The table below lists 7 crystals of space group Imm2 with their isotopically pure lattice thermal conductivity at 300 K and mean nearest-neighbour distance. All values were calculated with PET-MAD-S 1.6 in UPET.

| crystal | lattice thermal conductivity at 300 K, single isotopes (W/(m K)) | mean nearest-neighbour distance (Å) |
|---|---|---|
| Al3P2N | 55.72 | 2.07 |
| Ga5As4P | 28.04 | 2.42 |
| Al5As4P | 50.51 | 2.43 |
| Ga2In3As5 | 14.88 | 2.52 |
| Ga3Sb2As | 22.52 | 2.53 |
| In5As4P | 21.53 | 2.61 |
| Cu2SnTe3 | 7.19 | 2.61 |

- On the whole, a larger mean nearest-neighbour distance goes with a lower isotopically pure lattice thermal conductivity at 300 K in this table. Expect some exceptions.
- Compare Al5As4P with Ga5As4P: Al5As4P has a larger mean nearest-neighbour distance (2.43 Å versus 2.42 Å), and still its isotopically pure lattice thermal conductivity at 300 K of 50.51 W/(m K) is higher than the 28.04 W/(m K) of Ga5As4P.
- Taking only the 4 crystals that contain phosphorus, the mean isotopically pure lattice thermal conductivity at 300 K comes to 38.95 W/(m K). The rest of the table gives 14.86 W/(m K).
- Ga5As4P and Al5As4P have nearly the same mean nearest-neighbour distance (2.42 Å and 2.43 Å), but their isotopically pure lattice thermal conductivity at 300 K differs clearly: 28.04 W/(m K) against 50.51 W/(m K).